The table gives calculated ionisation energy and electron affinity for 9 films that contain germanium. The calculations were done in CP2K 2026.2 at the PBEsol level. Before these calculations, the crystal structures had been relaxed with PBE.

| crystal | crystal structure | film | ionisation energy (eV) | electron affinity (eV) |
|---|---|---|---|---|
| Si2Ge3Sn(11-20) | P3m1 | 6.1 Å, H-capped | 4.42 | 3.1 |
| Si4GeSn(100) | Imm2 | 4.0 Å, H-capped | 4.76 | 3.3 |
| Ge3Sn(11-20) | R3m | 8.5 Å, H-capped | 4.46 | 3.8 |
| Sc2GeTe3Se(010) | Imm2 | 8.8 Å | 4.48 | 4.0 |
| CoIrSiGe(100) | P2_1 | 4.6 Å | 4.86 | 4.8 |
| Si2GeN4(010) | P2_1/m | 7.5 Å | 6.00 | 5.1 |
| ZnGeN2(11-20) | P3m1 | 8.0 Å | 5.27 | 5.2 |
| SiGeO4(010) | Cc | 13.3 Å | 6.84 | 5.6 |
| HfGeO4(010) | Cmmm | 6.7 Å | 7.58 | 5.7 |

The largest electron affinity we found belongs to HfGeO4(010), at 5.7 eV. The smallest belongs to Si2Ge3Sn(11-20), at 3.1 eV. In general, the electron affinity and the ionisation energy go up together, although not in every case. One case that goes against this is Ge3Sn(11-20) compared with Si4GeSn(100). With an electron affinity of 3.8 eV against 3.3 eV, Ge3Sn(11-20) has the larger electron affinity, but its ionisation energy of 4.46 eV is lower than the 4.76 eV of Si4GeSn(100). For the 3 crystals in the table that contain tin, the mean electron affinity comes to 3.4 eV. For all the others it is 5.1 eV.